## Calculated band gaps of crystals of two elements

With r2SCAN+D3(BJ) in VASP, the band gaps were calculated for 10 crystals of two elements. The table collects the results. For the crystal structures, a prior relaxation with PBE was used. No calculation is needed for the mean atomic mass, which follows from the formula alone.

```
crystal   structure  mean atomic mass (u)  band gap (eV)
SiO2       I4_1/amd                 20.03          6.662
SiO2         I4/mmm                 20.03          5.999
AlAs       wurtzite                 50.95          2.134
Ba2S3        I4_1md                 74.17          1.881
Li3Bi      P6_3/mmc                 57.45          0.772
AgAs3    Cu3Au type                 83.16          0.000
ErAs      rock salt                121.09          0.000
K4Sb3          Cmcm                 74.52          0.000
AlCu           R-3m                 45.26          0.000
AgAu4          Immm                179.15          0.000
```

A higher mean atomic mass usually comes with a smaller band gap in this table, with some exceptions. Not every pair follows this. Ba2S3 has a higher mean atomic mass than AlCu, 74.17 u against 45.26 u, yet its band gap is larger: 1.881 eV against 0.000 eV.